# Formation energy, density and mean nearest-neighbour distance of crystals that contain aluminium

Here you will find calculated values of the formation energy, density and mean nearest-neighbour distance for 10 crystals that contain aluminium. The calculations were done with PBEsol in VASP 6.6.1.

| crystal | formation energy (eV/atom) | density (g/cm³) | mean nearest-neighbour distance (Å) |
|---|---|---|---|
| AlCu4Si (P-6m2) | −0.06 | 7.000 | 2.414 |
| BeAlNi2 (Heusler) | −0.53 | 6.168 | 2.376 |
| NbAl2Ni (I-4m2) | −0.27 | 5.926 | 2.668 |
| TaAlCu (Cmmm) | −0.11 | 10.209 | 2.735 |
| Ti2TaNbAl12 (Pmmm) | −0.39 | 4.612 | 2.699 |
| Zr2Al3Ga3 (I-4m2) | −0.53 | 5.854 | 2.805 |
| Zn3Al (P6_3/mmc) | 0.05 | 6.253 | 2.699 |
| Al4Ni3Pd (P4/mmm) | −0.73 | 6.568 | 2.504 |
| Al6WMo (P4/mmm) | −0.17 | 6.154 | 2.683 |
| AlGa5As6 (Cm) | −0.33 | 5.021 | 2.450 |

Comparing the formation energy with the mean nearest-neighbour distance across the table, no clear pattern appears.